## Calculated formation energy and band gap of crystals of space group P3m1 that contain sulfur

The table lists 9 crystals of space group P3m1 that contain sulfur with their formation energy and band gap, calculated with LDA in Quantum ESPRESSO. The mean atomic mass requires no calculation beyond the formula.

```
crystal     mean atomic mass (u)  formation energy (eV/atom)  band gap (eV)
Hg3Te2S                      148                       -0.11            0.0
Hg8Te4SeS3                   143                       -0.12            0.0
ZnHgTeS                      106                       -0.35            0.0
Pt2Se3S                      110                       -0.45            0.0
CdPbS2                        96                       -0.48            0.9
Cd2SeS                        84                       -0.59            0.6
BaHfS3                        82                       -1.74            1.4
CaHfS3                        63                       -1.76            1.0
SrHfS3                        72                       -1.78            1.2
```

In the series CaHfS3 1.0 eV, SrHfS3 1.2 eV, BaHfS3 1.4 eV, one element is replaced by the next one down its group, and the band gap rises at each step. As a rule, the formation energy falls as the band gap rises in this table. CdPbS2 and Cd2SeS run against this. CdPbS2 has the larger band gap (0.9 eV against 0.6 eV), but its formation energy, -0.48 eV/atom, is higher than the -0.59 eV/atom of Cd2SeS. A mean band gap of 1.2 eV is found for the 3 crystals that contain hafnium, against 0.2 eV for the rest.